# Crystals of the WC type: calculated lattice parameter a, Fermi velocity and elastic constant C13

Listed here are 13 crystals of the WC type together with their lattice parameter a, Fermi velocity and elastic constant C13, as calculated in VASP 6.6.1 at the PBEsol level.

| crystal | a (Å) | mean Fermi velocity (×10⁵ m/s) | C13 (GPa) |
|---|---|---|---|
| TiSe | 3.3713 | 2.210 | 90.1 |
| FeCo | 2.4215 | 2.543 | 171.3 |
| LaY | 3.6109 | 2.751 | 23.9 |
| YNb | 3.1492 | 2.883 | 60.2 |
| VSe | 3.2767 | 3.072 | 96.8 |
| NbAs | 3.3897 | 3.386 | 144.2 |
| CoPt | 2.6785 | 3.714 | 163.8 |
| CrC | 2.6724 | 3.778 | 222.4 |
| MoGe | 3.1699 | 4.140 | 186.0 |
| WB | 2.9483 | 4.296 | 233.2 |
| RuMo | 2.7401 | 5.085 | 178.2 |
| PbTe | 4.3338 | 5.116 | 33.9 |
| MgPt | 2.9410 | 8.055 | 102.0 |

WB has the highest elastic constant C13 in the table, at 233.2 GPa, while LaY has the lowest, at 23.9 GPa. On the whole, the elastic constant C13 tends to be lower where the lattice parameter a is larger. NbAs does not follow this pattern: its lattice parameter a is larger than that of YNb (3.3897 Å against 3.1492 Å), yet its elastic constant C13 is higher (144.2 GPa against 60.2 GPa). The lattice parameter a of WB, 2.9483 Å, is close to that of MgPt, 2.9410 Å. Their elastic constant C13, however, is quite different, at 233.2 GPa and 102.0 GPa.